Electron–phonon coupling constant, density, phonon-limited resistivity at 300 K and electron mean free path at 300 K of crystals of space group Fm-3m

For 7 crystals of space group Fm-3m, the electron–phonon coupling constant, density, phonon-limited resistivity at 300 K and electron mean free path at 300 K were calculated with r2SCAN using the unnamed code, and the results are collected below.

| crystal | electron–phonon coupling λ | density (g/cm³) | resistivity from phonons at 300 K (μΩ cm) | electron mean free path at 300 K (nm) |
|---|---|---|---|---|
| InAg7 | 0.2 | 10.15 | 4 | 28.61 |
| Cu7Ge | 0.2 | 9.05 | 6 | 19.36 |
| Nb3Ru | 0.3 | 9.48 | 10 | 11.43 |
| Sc6Ga2O | 0.6 | 4.23 | 79 | 2.21 |
| Nb3Mo | 0.8 | 9.01 | 12 | 4.93 |
| V3W | 0.9 | 10.07 | 15 | 3.38 |
| AlRu7 | 1.0 | 11.21 | 19 | 2.93 |

AlRu7 has the highest density in the table, at 11.21 g/cm³, and Sc6Ga2O the lowest, at 4.23 g/cm³. No clear link between the density and the electron–phonon coupling constant shows up in these results. InAg7 and V3W have nearly the same density (10.15 g/cm³ and 10.07 g/cm³) but clearly different electron–phonon coupling constants (0.2 and 0.9).